## Electron affinity and minimum direct gap across films that contain phosphorus

The numbers below are calculated, not measured. They give electron affinity and minimum direct gap for 9 films that contain phosphorus, from HSE06@PBE runs in GPAW. The structures were relaxed first, with PBE. These calculations used them as they were.

```
crystal,crystal structure,film,electron affinity (eV),minimum direct gap (eV)
Al2Ga3AsP4(100),Imm2,5.9 Å,4.78,1.398
RuP4(001),P-1,18.8 Å,4.35,1.198
AlGa2InP4(010),Cm,5.9 Å,4.24,1.845
InP(110),zinc blende,16.9 Å,4.08,1.478
Al4As3P(010),Cm,8.0 Å,3.96,2.218
AlGa2In3As3P3(10-10),P31m,18.5 Å,3.84,1.277
AlInAsP(11-20),R3m,8.2 Å,3.68,2.076
Al2SbP(010),Cm,4.1 Å,3.46,2.529
Li3PS4(100),I-42m,14.0 Å,3.40,3.139
```

Of all these crystals, Li3PS4(100) has the largest minimum direct gap and RuP4(001) the smallest. The values are 3.139 eV and 1.198 eV. If you sort by minimum direct gap, the electron affinity mostly drops as you go. A larger minimum direct gap tends to mean a smaller electron affinity. AlGa2In3As3P3(10-10) and AlGa2InP4(010) are a counterexample. With 1.845 eV against 1.277 eV, AlGa2InP4(010) has the larger minimum direct gap. But its electron affinity is larger: 4.24 eV, against 3.84 eV for AlGa2In3As3P3(10-10). I split the table. The 3 crystals that contain gallium average 1.507 eV in minimum direct gap. The remaining ones average 2.106 eV.